Table: substitution energy, distance to the site's neighbours and maximum gap near the Fermi level, point defects in crystals that contain antimony

The table lists substitution energy, distance to the site's neighbours and maximum gap near the Fermi level for 14 point defects in crystals that contain antimony, all calculated with PBEsol in the unnamed plane-wave code.

```
crystal	crystal structure	defect	substitution energy (eV)	mean distance to neighbours (Å)	max. gap near the Fermi level (eV)
TaSbO5	Pm	N-doped, cell of 28 atoms	4.5	2.033	1.09
AlGa2SbP2	Imm2	Pb-doped, −2.25% biaxial strain in the (001) plane, cell of 30 atoms	1.9	2.752	0.24
K5CuSb2	R-3m	Ge-doped, +1.2% biaxial strain in the (0001) plane, cell of 32 atoms	1.8	2.300	0.34
Zr2InPd2Sb	I-42d	Cu-doped, cell of 24 atoms	1.6	2.696	0.35
Al8SbAs7	C2	Sn-doped, cell of 32 atoms	1.5	2.698	1.09
Al3In3SbAs3P2	P31m	Zn-doped, cell of 36 atoms	0.9	2.468	0.68
GaAlSb2	I-42d	Hg-doped, cell of 40 atoms	0.8	2.748	0.59
CoSbS	P2_13	P-doped, cell of 48 atoms	0.7	2.341	0.44
Sb4Te3S3	–	I-doped, sheet, cell of 20 atoms	0.3	3.222	0.71
In2Bi2Sb2Te9	–	Sn-doped, sheet, cell of 30 atoms	0.1	3.048	0.21
Bi4Sb2Te9	–	Pb-doped, sheet, cell of 30 atoms	0.1	3.171	0.73
AlSb	zinc blende	As-doped, cell of 32 atoms	-0.5	2.503	1.10
Al3Ga4Sb7	Cm	As-doped, cell of 42 atoms	-0.5	2.499	0.56
K2NbSbO6	Pmm2	Sr-doped, cell of 40 atoms	-3.0	2.769	0.48
```

The largest maximum gap near the Fermi level in the table is that of As-doped AlSb (1.10 eV), the smallest that of Sn-doped In2Bi2Sb2Te9 (0.21 eV). The maximum gap near the Fermi level does not follow the substitution energy in any obvious way across these crystals. Note on defects: neutral, and energies for atoms swapped with the pure elements.